We calculate the formation energy and bulk modulus of 12 crystals that contain silver with PW91 in SIESTA 5.4.2, and the table below gives the results.

| crystal | structure | formation energy (eV/atom) | bulk modulus (GPa) |
|---|---|---|---|
| Ag2ReTcO8 | I-4 | -1.353 | 50.2 |
| KAgCl2 | P-3m1 | -1.327 | 28.9 |
| AlGaAg2Te4 | I-4 | -0.295 | 45.9 |
| MgAg | CsCl type | -0.277 | 66.9 |
| LiAg | CsCl type | -0.242 | 47.3 |
| LaAg | CsCl type | -0.197 | 53.1 |
| LiLaAg2 | P4/mmm | -0.126 | 45.1 |
| Al2CuAg | Imm2 | -0.068 | 101.9 |
| AgAu | P4/mmm | -0.062 | 110.1 |
| AgAu3 | Cu3Au type | -0.047 | 118.1 |
| Ag3Au | Cu3Au type | -0.046 | 98.3 |
| CuAg5Sn2 | Pmm2 | 0.032 | 84.6 |

- The bulk modulus ranges from 28.9 GPa for KAgCl2 to 118.1 GPa for AgAu3.
- In most cases, a higher formation energy goes with a higher bulk modulus.
- The tendency does not hold for LiLaAg2 and Ag2ReTcO8. Although LiLaAg2 has the higher formation energy of the two, -0.126 eV/atom against -1.353 eV/atom, its bulk modulus of 45.1 GPa is lower than the 50.2 GPa of Ag2ReTcO8.
- Averaged over the 3 crystals that contain gold, the bulk modulus is 108.8 GPa, against 58.2 GPa for the remaining crystals.